# Results for crystals of space group Amm2: minimum direct gap and formation energy

Listed below are 15 crystals of space group Amm2 with their minimum direct gap and formation energy. All values were calculated with PBEsol, using CP2K.

\begin{tabular}{lrr}
\hline
crystal & minimum direct gap (eV) & formation energy (eV/atom) \\
\hline
Si15Ge & 0.78 & 0.0083 \\
Ag2BrCl & 1.33 & -0.3820 \\
GeSnO3 & 2.15 & -1.1903 \\
Zr3TiS8 & 0.49 & -1.3704 \\
Zr3HfS8 & 0.82 & -1.4682 \\
Li12Ga4SO11 & 1.83 & -1.7318 \\
GeSiO3 & 2.58 & -1.9229 \\
Ba2TaBiO6 & 0.83 & -2.5264 \\
Na3TaNb2O9 & 2.46 & -2.6264 \\
Sr2TiSnO6 & 2.93 & -2.6910 \\
Hf3SnO8 & 2.86 & -3.1151 \\
BaCaZr2O6 & 3.62 & -3.3203 \\
SrZrO3 & 3.63 & -3.3476 \\
Ba2HfTiO6 & 3.11 & -3.3795 \\
Zr2HfTiO8 & 2.85 & -3.4077 \\
\hline
\end{tabular}

Broadly, as the minimum direct gap rises here, the formation energy falls. GeSnO3 and Ba2TaBiO6 are an exception. The minimum direct gap of GeSnO3, 2.15 eV, exceeds that of Ba2TaBiO6, 0.83 eV, yet the formation energy of GeSnO3 is higher: −1.1903 eV/atom against −2.5264 eV/atom. At the top of the range in formation energy stands Si15Ge, with 0.0083 eV/atom. At the bottom stands Zr2HfTiO8, with −3.4077 eV/atom.